## Computed density and mean nearest-neighbour distance of crystals of space group F-43m

For 9 crystals of space group F-43m, density and mean nearest-neighbour distance were calculated with PET-OMat-S in UPET 0.3.1 and are tabulated below. Mean atomic masses derive from the chemical formulas, not from the calculations.

| crystal | density (g/cm³) | mean atomic mass (u) | mean nearest-neighbour distance (Å) |
|---|---|---|---|
| RbKNaInCl6 | 2.7 | 48 | 2.801 |
| AlInP2 | 3.6 | 51 | 2.438 |
| NaLiV4O8 | 3.8 | 26 | 2.023 |
| Co5CuS8 | 4.9 | 44 | 2.206 |
| MnAlNiSi | 6.2 | 42 | 2.452 |
| BaSrHfTiO6 | 6.7 | 55 | 2.180 |
| GeSn5N8 | 7.1 | 56 | 2.077 |
| TaTeS | 7.6 | 114 | 2.598 |
| BaZrPt4 | 14.2 | 168 | 2.902 |

Extremes of density: BaZrPt4 at 14.2 g/cm³ and RbKNaInCl6 at 2.7 g/cm³. Density and mean atomic mass tend to increase together across the table.

An exception is MnAlNiSi: its density is higher than that of AlInP2 (6.2 g/cm³ against 3.6 g/cm³), yet its mean atomic mass is lower (42 u against 51 u). AlInP2 is less dense than MnAlNiSi despite its heavier atoms, because they take up more room (23.5 Å³ against 11.3 Å³ per atom).